Calculations with HSE06@PBE in GPAW 26.7.0 were carried out for 15 crystals of 5 elements, and the resulting band gaps are tabulated below. Prior to these calculations, each crystal structure was relaxed with PBE. The column of mean atomic masses was derived from the formulas, not from the calculations.

```
crystal,structure,band gap (eV),mean atomic mass (u)
Zn2Cd2HgSe3S2,Cm,1.233,85.7
Zn3Pb3TeSe3S2,P31m,1.447,103.9
K8Ag2Au2BiSb3,Cm,1.553,93.5
Cs2HgPdI5Cl,Fmm2,1.780,124.3
Al5GaIn6As2P10,P1,1.818,56.4
InCd2SbS4Br2,Cm,1.967,74.9
Y3Al3InSbN8,Pm,2.220,43.5
K3NbAg6P2S12,I222,2.245,54.3
Mg2Zn2TeSe2S,P-42_1m,2.606,62.1
BaNaHfBiO6,F-43m,2.805,64.4
Hg3WPb3Sb2O14,P321,2.992,81.5
SrLi2TaNbO7,I4mm,3.522,40.6
Mg4SiGe2SnN8,P1,3.676,31.3
ZrHfGeSnO6,R3m,4.323,55.7
Mg3ZnSi2Ge2N8,P1,4.333,28.2
```

At one end of the range lies Mg3ZnSi2Ge2N8, whose band gap of 4.333 eV is the largest in the table. At the other end lies Zn2Cd2HgSe3S2, with 1.233 eV. Crystals with a larger band gap are generally found to have a lower mean atomic mass, although the trend is not followed in every case. If Hg3WPb3Sb2O14 is compared with Al5GaIn6As2P10, the tendency is seen to be reversed. The band gap of Hg3WPb3Sb2O14 (2.992 eV) is larger than that of Al5GaIn6As2P10 (1.818 eV), whereas its mean atomic mass (81.5 u) is higher than that of Al5GaIn6As2P10 (56.4 u). The 3 crystals that contain germanium have a mean band gap of 4.111 eV, whereas the mean for the others is 2.182 eV.